**Crystals of two elements compared by Fermi velocity and density of states at the Fermi level**

For 6 crystals of two elements, the Fermi velocity and density of states at the Fermi level below were calculated with PBEsol in the unnamed plane-wave code.

```
crystal             mean Fermi velocity (×10⁵ m/s)  DOS at the Fermi level (states/eV per atom)
Ti3Sn (Cu3Au type)                            2.04                                         1.22
TiTa (CsCl type)                              3.68                                         2.09
VO (rock salt)                                4.56                                         1.13
MoC2 (I4/mmm)                                 5.74                                         0.54
MoP (WC type)                                 6.32                                         0.38
MoSi2 (P6/mmm)                                6.49                                         0.52
```

MoSi2 has the highest Fermi velocity in the table (6.49 ×10⁵ m/s), and Ti3Sn has the lowest (2.04 ×10⁵ m/s). The density of states at the Fermi level tends to be lower where the Fermi velocity is higher. TiTa runs against this: its Fermi velocity is higher than that of Ti3Sn (3.68 ×10⁵ m/s against 2.04 ×10⁵ m/s), but its density of states at the Fermi level is higher (2.09 states/eV per atom against 1.22 states/eV per atom). The Fermi velocity averages 6.18 ×10⁵ m/s over the 3 crystals that contain molybdenum and 3.43 ×10⁵ m/s over all others.